# Computed Young's modulus and transverse speed of sound across crystals that contain copper

For 18 crystals that contain copper, the Young's modulus and transverse speed of sound were calculated with LDA using SIESTA 5.4.2, and the table gives the results.

| crystal | Young's modulus (GPa) | transverse speed of sound (km/s) |
|---|---|---|
| CuIr (P4/mmm) | 218.24 | 2.2 |
| CuO (rock salt) | 166.93 | 2.8 |
| SrHfCu10 (P6/mmm) | 151.44 | 2.5 |
| GaCuO2 (P6_3/mmc) | 148.55 | 2.9 |
| LiYCu4 (F-43m) | 110.30 | 2.4 |
| CuAg2Sn (Pmm2) | 96.88 | 1.9 |
| GaCuSeS (Cc) | 88.13 | 2.5 |
| Al2CuAgS4 (I-4) | 73.97 | 2.7 |
| Zn3CuS4 (P-43m) | 68.79 | 2.4 |
| NaCuSe (P4/nmm) | 68.77 | 2.3 |
| ZnCuS2 (P-4m2) | 64.49 | 2.3 |
| CdCuAgGeTe4 (I-4) | 45.82 | 1.7 |
| Cu4ICl3 (P-43m) | 31.43 | 1.5 |
| Cu2BrCl (P-4m2) | 29.45 | 1.4 |
| CuBr (zinc blende) | 29.31 | 1.4 |
| Cu4Br3Cl (P-43m) | 28.90 | 1.4 |
| Cu4BrCl3 (P-43m) | 27.65 | 1.4 |
| LiCuBrCl (Pm) | 19.01 | 1.3 |

Crystals with a higher transverse speed of sound mostly have a higher Young's modulus as well. The tendency fails for Al2CuAgS4 and CuIr. Although Al2CuAgS4 has the higher transverse speed of sound, 2.7 km/s against 2.2 km/s, its Young's modulus of 73.97 GPa is lower than the 218.24 GPa of CuIr.

CuIr has the highest Young's modulus, 218.24 GPa, while LiCuBrCl has the lowest, 19.01 GPa. Averaged over the 5 crystals that contain bromine, the Young's modulus is 26.86 GPa, against 102.60 GPa for the rest.